The table below lists the effective electron mass, effective hole mass and band gap of 14 crystals of space group Cm, all calculated with PBE+D3(BJ) in GPAW. These results do not indicate whether every crystal listed can be made. Some of them exist only on paper.

| crystal | electron mass (mₑ) | hole mass (mₑ) | band gap (eV) |
|---|---|---|---|
| MgSnO2 | 0.456 | 0.982 | 2.408 |
| ZrHf3N4Cl4 | 0.927 | 0.977 | 2.043 |
| Sb2AsPS6 | 0.592 | 0.757 | 1.196 |
| Al2GaIn3Se4S2 | 0.154 | 0.308 | 1.000 |
| Y2Bi2Te3Se3 | 0.218 | 0.369 | 0.888 |
| W4TeS7 | 0.542 | 0.752 | 0.886 |
| Ga5InTe6 | 0.152 | 0.263 | 0.715 |
| Ga2In2TeS3 | 0.151 | 0.331 | 0.707 |
| Ga8Te3Se3S2 | 0.138 | 0.227 | 0.650 |
| Ga2In2Se3S | 0.115 | 0.195 | 0.575 |
| Ga4TeSe3 | 0.107 | 0.182 | 0.562 |
| GaIn5Se5S | 0.087 | 0.155 | 0.468 |
| HfSn3Se3S5 | 0.535 | 0.438 | 0.361 |
| Sb4TeSe3S2 | 0.228 | 0.206 | 0.301 |

There is a general tendency for the effective electron mass to increase along with the effective hole mass, with some departures from it. Ga2In2TeS3 and Sb4TeSe3S2 run counter to this tendency. Ga2In2TeS3 has the larger effective hole mass of the two, 0.331 mₑ against 0.206 mₑ, but a smaller effective electron mass, 0.151 mₑ against 0.228 mₑ.

Of all entries, ZrHf3N4Cl4 shows the largest effective electron mass (0.927 mₑ). At the other end stands GaIn5Se5S, with 0.087 mₑ. For MgSnO2 the effective hole mass is 0.982 mₑ and the effective electron mass 0.456 mₑ. For ZrHf3N4Cl4 the values are 0.977 mₑ and 0.927 mₑ, so only the effective electron mass differs appreciably.